Notes on crystals that contain sulfur: effective electron mass and band gap

The following 10 crystals that contain sulfur were calculated with TASK. The program was VASP. The table shows their effective electron mass and band gap. The structures used here come from an earlier relaxation with r2SCAN. The column for mean atomic mass is taken from the formula alone, not from the calculations.

| crystal | electron mass (mₑ) | band gap (eV) | mean atomic mass (u) |
|---|---|---|---|
| Ag2HgSnS4 (Ama2) | 0.1 | 0.42 | 82.9 |
| AlCdSbS (R3m) | 0.2 | 1.42 | 73.3 |
| Mg2Zn3TeS4 (R3m) | 0.3 | 1.66 | 50.1 |
| Cu2B2SeS3 (C2) | 0.4 | 2.17 | 40.5 |
| Sn2Se3S (C2) | 0.5 | 2.50 | 84.4 |
| TeSO6 (R-3) | 0.6 | 2.28 | 32.0 |
| HfSnS4 (I-4) | 0.6 | 2.38 | 70.9 |
| AlPS4 (I-4) | 0.9 | 3.42 | 31.0 |
| Li4SiGeS6 (P1) | 1.6 | 3.61 | 26.7 |
| K3AsS4 (I-42m) | 2.8 | 3.26 | 40.1 |

On the whole, the band gap is larger where the effective electron mass is larger. This is a tendency, not a law. Compare TeSO6 and Sn2Se3S. The effective electron mass of TeSO6 is larger, at 0.6 mₑ against 0.5 mₑ. Yet its band gap is smaller: 2.28 eV against 2.50 eV. The band gap reaches its maximum for Li4SiGeS6 and its minimum for Ag2HgSnS4. The two values are 3.61 eV and 0.42 eV.